## Minimum direct gap and effective hole mass across crystals of space group P3m1 that contain tellurium, as calculated

For 7 crystals of space group P3m1 that contain tellurium, the minimum direct gap and effective hole mass were calculated with LDA in GPAW, and the table gathers the results. The structures themselves come from an earlier relaxation with rev-vdW-DF2. One column stands apart: the mean atomic mass follows from the composition, not from the calculations.

\begin{tabular}{lrrr}
\hline
crystal & minimum direct gap (eV) & mean atomic mass (u) & hole mass (mₑ) \\
\hline
WMoTe2SeS & 0.828 & 108 & 1.11 \\
Mo2Te3Se & 0.837 & 109 & 1.76 \\
YGe2SbTe5 & 0.554 & 110 & 0.16 \\
ScGeSb3Te7 & 0.428 & 115 & 0.14 \\
YGeSb3Te7 & 0.406 & 118 & 0.16 \\
W2TeSe3 & 1.127 & 122 & 1.05 \\
W2Mo2Te7Se & 0.778 & 128 & 1.42 \\
\hline
\end{tabular}

Crystals with a larger minimum direct gap tend to have a larger effective hole mass as well. One pair that goes against it is W2TeSe3 and W2Mo2Te7Se. Although W2TeSe3 has the larger minimum direct gap, 1.127 eV compared with 0.778 eV, its effective hole mass of 1.05 mₑ is smaller than the 1.42 mₑ of W2Mo2Te7Se. ScGeSb3Te7 has the smallest effective hole mass in the set, 0.14 mₑ, while that of Mo2Te3Se is the largest, at 1.76 mₑ. The minimum direct gap of WMoTe2SeS is 0.828 eV, almost that of Mo2Te3Se, 0.837 eV. Their effective hole masses, 1.11 mₑ and 1.76 mₑ, are clearly apart. Averaged over the 4 crystals that contain selenium, the effective hole mass comes to 1.33 mₑ. For the others it is 0.15 mₑ.

Calculations of this kind do not show whether all of these crystals can be made. Some of them exist only on paper.